Below are 15 point defects in crystals that contain phosphorus with their maximum gap near the Fermi level and change in volume per atom, all calculated with PBE using GPAW.

```
crystal     crystal structure                                                               defect  max. gap near the Fermi level (eV)  change in volume (%)
GaAlP2                 Pmn2_1                      25% Cd, +1.5% biaxial strain in the (001) plane                               1.354                  2.17
AlInP2                  P-4m2                                                             12.5% Ge                               0.567                  1.92
Al2InAsP2                  Cm                                                             12.5% Se                               0.939                  1.62
B6P                      R-3m                                           Si-doped, cell of 28 atoms                               2.426                  1.38
LiP5                   Pna2_1                                           Ge-doped, cell of 24 atoms                               0.216                  1.10
GaInP2                   P3m1                                           Hg-doped, cell of 36 atoms                               0.506                  0.95
AlIn4P5                   R3m                                           Ge-doped, cell of 30 atoms                               0.344                  0.82
Al5AsP4                   I-4                                           Te-doped, cell of 40 atoms                               1.490                  0.80
Li4Zn4As3P              P-43m                                           Si-doped, cell of 48 atoms                               0.730                  0.33
BP                   wurtzite                                           Si-doped, cell of 36 atoms                               0.886                  0.32
Al2AsP                   P3m1                                           Zn-doped, cell of 36 atoms                               1.619                 -0.17
Al8As5P3                   Cm                                           Se-doped, cell of 32 atoms                               1.220                 -0.29
Al3AsP2                    Cm                                                              12.5% S                               1.299                 -0.43
AlP               zinc blende                                            S-doped, cell of 32 atoms                               1.490                 -0.54
Li2Zn2AsP                 R3m  C-doped, +1.2% biaxial strain in the (0001) plane, cell of 24 atoms                               0.488                 -2.33
```

- At 2.426 eV, the maximum gap near the Fermi level of Si-doped B6P is the largest. At 0.216 eV, that of Ge-doped LiP5 is the smallest.
- In this table, maximum gap near the Fermi level and change in volume per atom show no clear relation.
- Those that contain lithium, 3 in all, average 0.478 eV in maximum gap near the Fermi level. The remaining crystals average 1.178 eV.